Below are calculated values for 13 films with (10-10) faces. The table gives the electron affinity and minimum direct gap, computed with PBEsol in Quantum ESPRESSO.

| crystal | crystal structure | film | electron affinity (eV) | minimum direct gap (eV) |
|---|---|---|---|---|
| BeO(10-10) | wurtzite | 9.3 Å | 1.39 | 5.78 |
| CsRbCl2(10-10) | P-3m1 | 12.0 Å | 1.75 | 4.59 |
| SiC(10-10) | wurtzite | 5.3 Å, H-capped | 1.78 | 3.40 |
| ScGa2N3(10-10) | – | 8 Å, Sc at the surface | 2.20 | 1.47 |
| Sc2AlGa3N6(10-10) | P31m | 14.8 Å | 2.22 | 2.03 |
| ZnTe(10-10) | – | 11 Å, Te at the surface | 3.48 | 1.68 |
| Al4SbAs3(10-10) | – | 14 Å, Sb at the surface | 3.84 | 0.77 |
| Ga3SbAs2(10-10) | – | 10 Å, Sb at the surface | 3.95 | 0.35 |
| AlGaCu2O4(10-10) | P-3m1 | 10.1 Å | 4.04 | 1.48 |
| Ge(10-10) | R-3 | 9.3 Å, H-capped | 4.10 | 0.78 |
| InP(10-10) | wurtzite | 10.8 Å | 4.14 | 1.02 |
| Al2GaInO6(10-10) | P-3m1 | 11.0 Å | 4.29 | 1.71 |
| HgTe(10-10) | wurtzite | 16.0 Å | 4.68 | 0.16 |

At the top of the range in minimum direct gap is BeO(10-10), with 5.78 eV. At the bottom is HgTe(10-10), with 0.16 eV. The minimum direct gap and the electron affinity tend to move in opposite directions. A larger minimum direct gap usually comes with a smaller electron affinity.

Compare Al2GaInO6(10-10) with Al4SbAs3(10-10). The minimum direct gap is 1.71 eV for Al2GaInO6(10-10) and 0.77 eV for Al4SbAs3(10-10). The electron affinity is 4.29 eV for Al2GaInO6(10-10) and 3.84 eV for Al4SbAs3(10-10), so it is larger for the crystal with the larger minimum direct gap. With almost equal minimum direct gaps (1.47 eV and 1.48 eV), ScGa2N3(10-10) and AlGaCu2O4(10-10) still differ clearly in electron affinity: 2.20 eV against 4.04 eV.